## Calculated maximum atomic spin moment and Young's modulus of crystals that contain silicon

For 11 crystals that contain silicon we compute the maximum atomic spin moment and Young's modulus with PBEsol in the unnamed code. The table gives the values.

```
crystal,max. spin moment of an atom (μB),Young's modulus (GPa)
MgMnCu4Si2S8 (Pm),4.056,78.2
VPtSi (half-Heusler),1.375,124.9
TiZn3NiSiO8 (R3m),1.514,172.1
Mn3Fe6SiGe2 (Immm),2.513,200.0
MnFe2Si (Heusler),2.414,206.6
La2Fe3Ru3Si4 (P2/m),1.359,210.2
ThCo2Si2 (I4/mmm),0.463,213.7
CrCoRuSi (F-43m),1.821,215.8
Fe6Si2B (P-62m),2.168,260.6
Fe3Si (Pm-3n),2.032,264.4
ZnFe2Co4Si (P4/nmm),2.736,265.0
```

For these crystals, knowing the maximum atomic spin moment tells us little about the Young's modulus. The maximum atomic spin moment barely separates VPtSi (1.375 μB) from La2Fe3Ru3Si4 (1.359 μB), while the Young's modulus does: 124.9 GPa against 210.2 GPa.